Table of ionisation energy and band gap for films that contain aluminium

Listed here are 8 films that contain aluminium together with their ionisation energy and band gap, each obtained from a PBE calculation in CP2K. All structures used here had first been relaxed with PBEsol.

| crystal | crystal structure | film | ionisation energy (eV) | band gap (eV) |
|---|---|---|---|---|
| Y3AlN4(11-20) | R-3m | 5.0 Å | 3.1 | 0.3 |
| Al3AsN2(11-20) | P3m1 | 4.9 Å | 4.5 | 0.4 |
| AlGaIn2N4(11-20) | R3m | 8.3 Å | 5.1 | 0.6 |
| Al2BAs3(11-20) | P3m1 | 7.6 Å | 5.2 | 0.8 |
| AlP(110) | – | 10 Å, P at the surface | 5.9 | 1.0 |
| AlInS3(11-20) | R3c | 12.6 Å | 6.0 | 1.0 |
| Al2AsP(11-20) | P3m1 | 11.8 Å | 5.5 | 1.6 |
| Al2O3(100) | C2/m | 17.2 Å | 7.0 | 4.4 |

In general, the ionisation energy tends to be higher where the band gap is larger, though not in every case. For Al2AsP(11-20) (band gap 1.6 eV, ionisation energy 5.5 eV) and AlInS3(11-20) (band gap 1.0 eV, ionisation energy 6.0 eV), the tendency fails: the larger band gap belongs to Al2AsP(11-20), yet its ionisation energy is lower. Of all entries, Y3AlN4(11-20) has the smallest band gap at 0.3 eV, and Al2O3(100) the largest at 4.4 eV.